Values of densities of states near the Fermi level for 9 crystals that contain strontium are given below. They were calculated with VASP at the LDA level. The geometries used here come from a prior PBE relaxation. The mean atomic mass is not a calculated result. It follows from the formula.

| crystal | structure | DOS within 0.2 eV of the Fermi level (states/eV per atom) | mean atomic mass (u) |
|---|---|---|---|
| SrVO3 | cubic perovskite | 0.34 | 37.3 |
| Sr2ZrNbO6 | P4/mmm | 0.21 | 45.5 |
| Sr2TiMoS6 | I4/m | 0.51 | 51.1 |
| Sr2TiRuS6 | I4/m | 0.24 | 51.7 |
| Sr2TiOsS6 | I4/m | 0.65 | 60.6 |
| SrNb2PbO6 | P4/mmm | 0.32 | 57.7 |
| Sr2NbRuO6 | I4/m | 0.38 | 46.5 |
| SrHfTi2O6 | R32 | 0.54 | 45.8 |
| SrRuO3 | Imma | 0.72 | 47.3 |

The density of states near the Fermi level ranges from 0.21 states/eV per atom for Sr2ZrNbO6 to 0.72 states/eV per atom for SrRuO3. The density of states near the Fermi level does not follow the mean atomic mass in any clear way in these data.